# Calculated distance to the site's neighbours, density of states near the Fermi level and change in volume per atom for point defects in crystals that contain sodium

Listed here are 11 point defects in crystals that contain sodium with their distance to the site's neighbours, density of states near the Fermi level and change in volume per atom. These are calculated values, obtained with PBE in GPAW, not measurements.

```
crystal     crystal structure                                                            defect  mean distance to neighbours (Å)  DOS within 0.4 eV of the Fermi level (states/eV per atom)  change in volume (%)
NaSn2As2                 R-3m                                        Si-doped, cell of 35 atoms                            2.659                                                       0.31                 -0.02
BaNaP6                     Cm                                        Hf-doped, cell of 32 atoms                            2.653                                                       0.17                  0.20
NaYBi                  I4/mmm                                                            25% Mg                            3.271                                                       0.66                  0.43
NaTi2O3                 P-3m1                                                           8.33% F                            2.321                                                       0.42                  2.27
NaAlGe                 P4/nmm                                        Sn-doped, cell of 24 atoms                            2.807                                                       0.17                  2.29
Na2Re2AsP                P4mm  S-doped, +3% biaxial strain in the (001) plane, cell of 24 atoms                            2.420                                                       0.54                 -0.21
BaNaLi4Si2               Pmm2                                                          12.5% Ga                            2.649                                                       0.21                 -0.72
NaBi                   P4/mmm                                                            25% Ge                            3.442                                                       0.34                 -2.52
NaAu2             cubic Laves                                                            25% Pt                            2.762                                                       0.29                 -3.33
Na2Al2SiGe               P4mm                                        Zr-doped, cell of 24 atoms                            3.267                                                       0.32                  0.05
NaLiMn2S4                Pmm2                                                            25% As                            2.503                                                       0.29                  6.32
```

Among these crystals the distance to the site's neighbours is largest for NaBi with 25% Ge and smallest for NaTi2O3 with 8.33% F, with values of 3.442 Å and 2.321 Å. Sorting the table by the distance to the site's neighbours leaves the change in volume per atom without any clear pattern.